The table lists the distance to the site's neighbours and change in volume per atom of 10 point defects in crystals that contain tellurium. All values were calculated with HSE06 in the unnamed plane-wave code.

| crystal | crystal structure | defect | mean distance to neighbours (Å) | change in volume (%) |
|---|---|---|---|---|
| GaHgSbTe | R3m | 25% Se | 2.696 | -1.994 |
| BaYAgTe3 | Cmcm | Sr-doped, cell of 36 atoms | 3.657 | -0.774 |
| La4InTe3 | I4/mmm | Zn-doped, cell of 32 atoms | 3.189 | -0.757 |
| GaFe2AgTe4 | I-42m | Rh-doped, cell of 32 atoms | 2.654 | -0.497 |
| CdAg2GeTe4 | I-42m | Ga-doped, cell of 32 atoms | 2.633 | -0.316 |
| Ag2HgSnTe2Se2 | Fmm2 | Cd-doped, cell of 32 atoms | 2.781 | -0.072 |
| SnTe | rock salt | 12.5% S | 3.102 | -0.019 |
| PdTe2 | CdI2 type | 5.56% I | 2.802 | 0.784 |
| CdCuAgSiTe4 | I-4 | 20% Pb | 3.087 | 3.688 |
| PdTe | NiAs type | 12.5% Bi | 3.106 | 8.201 |

Sr-doped BaYAgTe3 shows the largest distance to the site's neighbours in the table, with 3.657 Å. Ga-doped CdAg2GeTe4 lies at the other end, with 2.633 Å. The distance to the site's neighbours and the change in volume per atom do not appear to be related in any clear way in these data. A similar distance to the site's neighbours does not imply a similar change in volume per atom. SnTe with 12.5% S and PdTe with 12.5% Bi have distances to the site's neighbours of 3.102 Å and 3.106 Å but changes in volume per atom of -0.019 % and 8.201 %.